# Calculated lattice parameter a, minimum optical phonon frequency and density of crystals of space group I-42m

Here we look at 13 crystals of space group I-42m. For each one, the table gives the lattice parameter a, minimum optical phonon frequency and density, calculated with GFN1-xTB using tblite 0.8.0.

| crystal | a (Å) | min. optical phonon at Γ (cm⁻¹) | density (g/cm³) |
|---|---|---|---|
| B4AsP3 | 4.610 | 228 | 3.6 |
| InB3P4 | 4.962 | 108 | 3.7 |
| Al4AsP3 | 5.557 | 101 | 2.7 |
| Si7Sn | 5.687 | 84 | 2.9 |
| Al4As3P | 5.569 | 67 | 3.5 |
| Ga4SbAsP2 | 5.801 | 63 | 4.6 |
| Ga3AlAs4 | 5.723 | 59 | 4.8 |
| Ga4SbAs2P | 5.827 | 54 | 4.9 |
| In4AsP3 | 5.994 | 44 | 4.8 |
| HfNb3S8 | 6.046 | 36 | 5.3 |
| In4SbP3 | 6.088 | 26 | 5.0 |
| In4As3P | 6.050 | 19 | 5.4 |
| In4SbAsP2 | 6.123 | 14 | 5.2 |

As a general tendency, the minimum optical phonon frequency is lower where the density is higher. Here is one case that does not fit: the density is 3.6 g/cm³ for B4AsP3 and 2.7 g/cm³ for Al4AsP3, while the minimum optical phonon frequency is 228 cm⁻¹ for B4AsP3 and 101 cm⁻¹ for Al4AsP3, so B4AsP3 has the higher minimum optical phonon frequency of the two. The density runs from 2.7 g/cm³ for Al4AsP3 up to 5.4 g/cm³ for In4As3P.